## Calculated formation energy and net spin moment per atom of crystals of four elements

For 8 crystals of four elements, the formation energy and net spin moment per atom given in the table were obtained from PBEsol calculations performed with Quantum ESPRESSO. The mean atomic mass requires no calculation, as it is fixed by the chemical formula.

```
crystal      structure  formation energy (eV/atom)  net moment per atom (μB)  mean atomic mass (u)
HfTi2VO8          Cmmm                       -3.03                       0.1                  37.8
Sr2NiWO6         Fm-3m                       -2.38                       0.2                  51.4
Cs2InCoF6        Fm-3m                       -2.25                       0.2                  55.4
TiNbV2O8          Immm                       -2.68                       0.2                  30.9
Ca2CoCl2O2      I4/mmm                       -2.12                       0.3                  34.6
MnFeNi2P2       Pmn2_1                       -0.59                       0.5                  48.4
Li3TaCo2O6        C2/m                       -1.85                       0.5                  34.6
Fe5Co6NiPt2       P4mm                       -0.04                       1.8                  77.3
```

Of all entries, Fe5Co6NiPt2 shows the largest net spin moment per atom, 1.8 μB, and HfTi2VO8 the smallest, 0.1 μB. Across the table, the net spin moment per atom generally follows the formation energy: where the formation energy is higher, the net spin moment per atom is usually larger too. The 5 crystals that contain oxygen have a mean net spin moment per atom of 0.3 μB, while the remaining ones average 0.8 μB.